We start from a table of 10 crystals that contain hafnium. The columns give the band gaps, which were obtained from HSE06+D3(BJ) calculations run in VASP. Before these calculations, the crystal structures had been relaxed with r2SCAN+D3(BJ). The mean atomic mass needs no calculation of the electronic structure. The formula is enough to give it.

| crystal | structure | mean atomic mass (u) | band gap (eV) |
|---|---|---|---|
| ZrHfMo4O16 | C2/m | 41.3 | 4.37 |
| Zr4HfPtS12 | C2/m | 62.4 | 1.73 |
| HfTiVTe2S4 | Cm | 73.4 | 0.00 |
| ZrHf4S10 | C2/m | 75.1 | 1.78 |
| HfTaSe4 | P-3m1 | 112.6 | 0.00 |
| Hf2NbTe6 | P-31c | 135.1 | 0.00 |
| ZrHfTi2Te8 | P2/m | 115.5 | 0.00 |
| HfS2 | P2_1/m | 80.9 | 1.86 |
| Hf2SnTeS5 | P3m1 | 84.8 | 0.00 |
| HfSnS4 | P-3m1 | 70.9 | 1.91 |

The 4 crystals that contain tellurium have a mean band gap of 0.00 eV. For the others, the mean is 1.94 eV. As a rule, a higher mean atomic mass tends to come with a smaller band gap in this table, though not in every case. Compare HfS2 and Zr4HfPtS12. HfS2 has the higher mean atomic mass, 80.9 u against 62.4 u. But its band gap, 1.86 eV, is larger than the 1.73 eV of Zr4HfPtS12.